Density of states near the Fermi level and product of resistivity and mean free path across crystals that contain nitrogen

Listed here are 16 crystals that contain nitrogen, each with its density of states near the Fermi level and product of resistivity and mean free path as calculated in the unnamed plane-wave code at the PBEsol level.

| crystal | structure | DOS within 0.2 eV of the Fermi level (states/eV per atom) | resistivity × mean free path (×10⁻¹⁶ Ω m²) |
|---|---|---|---|
| LaN2 | fluorite | 1.372 | 6.36 |
| Zr2CN | P-3m1 | 0.337 | 13.89 |
| Ti2VMoN2 | Imm2 | 0.737 | 14.90 |
| NbMo2CN2 | I4mm | 0.528 | 9.43 |
| Ti2InN | R3m | 0.582 | 16.76 |
| W3N2 | R-3m | 0.493 | 7.84 |
| Hf2TiMoN2 | Amm2 | 0.539 | 14.78 |
| VRuN2 | P-6m2 | 0.709 | 7.17 |
| ZrVW2N2 | Amm2 | 0.587 | 13.00 |
| TaMoN | P3m1 | 0.605 | 6.83 |
| Ca3SiN | Pm-3m | 0.757 | 18.52 |
| Mg2InN | R-3m | 0.282 | 17.96 |
| ZrTiMoN3 | Imm2 | 0.434 | 9.29 |
| ScHfN2 | R-3m | 0.224 | 10.27 |
| TiNbN | P3m1 | 0.319 | 29.57 |
| Mo2N | rutile | 0.701 | 10.76 |

We could not find any clear connection between the density of states near the Fermi level and the product of resistivity and mean free path in these crystals. The density of states near the Fermi level ranges from 0.224 states/eV per atom for ScHfN2 up to 1.372 states/eV per atom for LaN2.